This table gives calculated values of the net spin moments per atom for 10 crystals of four elements. The calculations used SCAN and were carried out in VASP 6.6.1. Prior to these calculations, the structures were relaxed with PBEsol. The mean atomic mass follows from the formula of each compound and is included for reference, not as a calculated result.

| crystal | structure | mean atomic mass (u) | net moment per atom (μB) |
|---|---|---|---|
| Fe3Co2Ni6Pd | Pm | 62 | 1.373 |
| VW2MoO10 | Cm | 48 | 0.176 |
| Hf2TiVO8 | Cmm2 | 49 | 0.083 |
| BaFe2S2O | Pmmn | 55 | 1.333 |
| Mn3ZnAl5Cu3 | P4mm | 46 | 0.689 |
| La2AlFeO6 | P4/mmm | 46 | 0.447 |
| InNi2SbO6 | R3 | 45 | 0.000 |
| La2AlNiO6 | P4/mmm | 46 | 0.100 |
| HfTi2VO8 | Cmm2 | 38 | 0.083 |
| Mn2NiCuBi2 | P-4m2 | 108 | 1.504 |

- The values of the net spin moment per atom span the interval between 0.000 μB, found for InNi2SbO6, and 1.504 μB, found for Mn2NiCuBi2.
- Crystals with a larger net spin moment per atom generally have a higher mean atomic mass as well, although the relation is not strict.
- A counterexample is provided by Mn3ZnAl5Cu3 and Hf2TiVO8. With a net spin moment per atom of 0.689 μB, Mn3ZnAl5Cu3 exceeds the 0.083 μB of Hf2TiVO8 in this respect, yet its mean atomic mass is lower: 46 u, as opposed to 49 u for Hf2TiVO8.
- On average, the net spin moment per atom is 0.317 μB for the 7 crystals that contain oxygen and 1.189 μB for the others.